Calculated ionisation energy and band gap of films with (110) faces that contain phosphorus

The table lists the ionisation energy and band gap of 9 films with (110) faces that contain phosphorus, calculated with PBE in SIESTA.

| crystal | crystal structure | film | ionisation energy (eV) | band gap (eV) |
|---|---|---|---|---|
| InP(110) | zinc blende | 4.2 Å | 5.276 | 1.91 |
| AlP(110) | – | 8 Å, P at the surface | 5.599 | 1.41 |
| GaP(110) | zinc blende | 11.7 Å | 5.167 | 1.18 |
| SrCaPBr(110) | P4/mmm | 6.1 Å | 3.153 | 1.14 |
| Al2Ga2PN3(110) | Fmm2 | 4.8 Å | 4.560 | 1.03 |
| ZnSnSbP(110) | – | 9 Å, P at the surface | 4.739 | 0.28 |
| Ga3Sb2P(110) | – | 13 Å, P at the surface | 4.528 | 0.28 |
| SrCa2BiP(110) | P4/mmm | 9.2 Å | 3.111 | 0.22 |
| Al2SbP(110) | – | 8 Å, Sb at the surface | 4.127 | 0.15 |

For InP(110) the band gap is 1.91 eV, the largest band gap listed. For Al2SbP(110) it is 0.15 eV, the smallest band gap listed. A higher ionisation energy mostly goes with a larger band gap in this table. ZnSnSbP(110) has a higher ionisation energy than SrCaPBr(110) (4.739 eV against 3.153 eV). Its band gap is nevertheless smaller: 0.28 eV against 1.14 eV.